**Calculated minimum optical phonon frequency and lattice parameter a of crystals of space group P-4m2 that contain bismuth**

This table gives calculated values, not measured ones: the minimum optical phonon frequency and lattice parameter a of 8 crystals of space group P-4m2 that contain bismuth, obtained with PBE in VASP.

\begin{tabular}{lrr}
\hline
crystal & min. optical phonon at Γ (cm⁻¹) & a (Å) \\
\hline
Al2BiAs & 64.3 & 4.287 \\
Ga2BiAs & 48.9 & 4.304 \\
Ga4BiSb3 & 34.3 & 4.444 \\
Al4BiSb3 & 43.1 & 4.451 \\
Al2GaBiSb4 & 26.2 & 4.486 \\
GaIn3Bi2As2 & 24.3 & 4.538 \\
AlGaBi2 & 34.4 & 4.573 \\
GaInBi2 & 25.6 & 4.698 \\
\hline
\end{tabular}

Where the minimum optical phonon frequency is higher, the lattice parameter a is mostly smaller. AlGaBi2 departs from this tendency: its minimum optical phonon frequency is higher than that of Al2GaBiSb4 (34.4 cm⁻¹ against 26.2 cm⁻¹), yet its lattice parameter a is larger (4.573 Å against 4.486 Å). GaInBi2 has the largest lattice parameter a in the table, at 4.698 Å, and Al2BiAs the smallest, at 4.287 Å.